Below are 9 crystals of space group F-43m with their formation energy and volume per atom, all computed with r2SCAN using GPAW.

```
crystal,formation energy (eV/atom),volume per atom (Å³)
KMg2Ga,0.1982,25.85
Au4PbBi,-0.0323,21.87
LiMg2Ge,-0.1046,18.72
Mn2AlCo,-0.2354,12.96
HfTlIrRu,-0.3752,17.07
Li2AlPd,-0.5133,14.04
Li2InPd,-0.5213,16.14
Li2GaPd,-0.5398,13.88
TiMnAlPt,-0.7021,13.70
```

On the whole, the volume per atom is larger for crystals whose formation energy is higher. The tendency fails for Mn2AlCo compared with Li2InPd. Its formation energy is higher (−0.2354 eV/atom against −0.5213 eV/atom), but its volume per atom is smaller (12.96 Å³ against 16.14 Å³). No crystal in the table exceeds KMg2Ga in formation energy (0.1982 eV/atom), and none falls below TiMnAlPt (−0.7021 eV/atom).